**Crystals that contain copper: maximum atomic spin moments**

This table gives calculated maximum atomic spin moments of 7 crystals that contain copper. The calculations were done with r2SCAN in the unnamed code. Before these calculations, the structures were relaxed with LDA. Mean atomic mass follows from the formula alone and is not a result of the calculations.

```
crystal      structure  max. spin moment of an atom (μB)  mean atomic mass (u)
V4FeCuO12          P-1                              3.72                    29
Ca2Cu3Cl2O4     I4/mmm                              0.65                    37
Zn3CuO4           C2/m                              0.65                    40
Sr2Cu3Cl2O4     I4/mmm                              0.66                    46
Mn7CuC2         P4/mmm                              3.68                    47
Co4Ni3Cu          Pmmm                              1.94                    59
CoNiCu2           P4mm                              1.88                    61
```

V4FeCuO12 and Mn7CuC2 nearly match in maximum atomic spin moment (3.72 μB and 3.68 μB), whereas their mean atomic masses stand clearly apart at 29 u and 47 u. Maximum atomic spin moment and mean atomic mass do not appear to be linked in any clear way here.